Crystals that contain lithium: Fermi velocity and density of states near the Fermi level

Below are 10 crystals that contain lithium. The Fermi velocity and density of states near the Fermi level shown for them are LDA (VWN) results from FLEUR MaX-R8.1. The atoms were not relaxed in these runs. That step had been done before, with PBEsol.

```
crystal      structure  mean Fermi velocity (×10⁵ m/s)  DOS within 0.2 eV of the Fermi level (states/eV per atom)
LiAlCu2        Heusler                          11.100                                                      0.271
Li2PtSb          F-43m                           8.273                                                      0.302
Li3Pt            Fm-3m                           6.532                                                      0.309
LiTl         CsCl type                          13.141                                                      0.336
LiAl2Rh        Heusler                           8.138                                                      0.366
Li2InPd          F-43m                           8.800                                                      0.371
LiMgRhSn         F-43m                           7.771                                                      0.412
LiCuBi    half-Heusler                           7.439                                                      0.447
SrLi         CsCl type                           4.909                                                      1.017
LiCuO2            P3m1                           1.273                                                      1.090
```

Now compare the Fermi velocity with the density of states near the Fermi level. Crystals whose Fermi velocity is higher mostly have a lower density of states near the Fermi level. This is a tendency, not a strict rule. Li2InPd and Li3Pt break the pattern. The Fermi velocity of Li2InPd is higher: 8.800 ×10⁵ m/s against 6.532 ×10⁵ m/s. But its density of states near the Fermi level is higher: 0.371 states/eV per atom against 0.309 states/eV per atom. One more exception involves LiTl and Li2PtSb. On Fermi velocity, LiTl is ahead with the higher value: 13.141 ×10⁵ m/s against 8.273 ×10⁵ m/s. On density of states near the Fermi level, though, LiTl comes out higher: 0.336 states/eV per atom against 0.302 states/eV per atom. In the table, LiCuO2 has the highest density of states near the Fermi level. That value is 1.090 states/eV per atom. At the other end sits LiAlCu2, with 0.271 states/eV per atom.